## Crystals that contain arsenic and their calculated median optical transition energy and refractive index at 193 nm

What you see in the table are the median optical transition energy and refractive index at 193 nm of 6 crystals that contain arsenic, calculated with r2SCAN (shifted to the PBE0 gap) using VASP. The mean atomic mass is just the formula's atomic masses averaged, so it is not an output of the calculations.

```
crystal    structure  mean atomic mass (u)  median optical transition energy (eV)  refractive index at 193 nm
ScAg2AsS4       P2/m                  58.0                                  4.516                        1.75
CuSiAsS          R3m                  49.7                                  5.914                        2.22
AlAs        wurtzite                  51.0                                  5.848                        2.43
Al6As5N         P31m                  45.9                                  5.947                        2.48
Al2AsN            Cm                  35.7                                  6.606                        2.67
Al6AsN5         P31m                  25.6                                  8.978                        2.98
```

The refractive index at 193 nm spans from 1.75 for ScAg2AsS4 up to 2.98 for Al6AsN5. As a rough pattern, crystals with a higher mean atomic mass tend to have a lower refractive index at 193 nm, though not every pair follows it. AlAs and CuSiAsS go against the trend. AlAs has the higher mean atomic mass of the two (51.0 u versus 49.7 u), but its refractive index at 193 nm of 2.43 is higher than the 2.22 we get for CuSiAsS. A quick split helps here: the 3 crystals that contain nitrogen come to 2.71 in mean refractive index at 193 nm, the others to 2.13.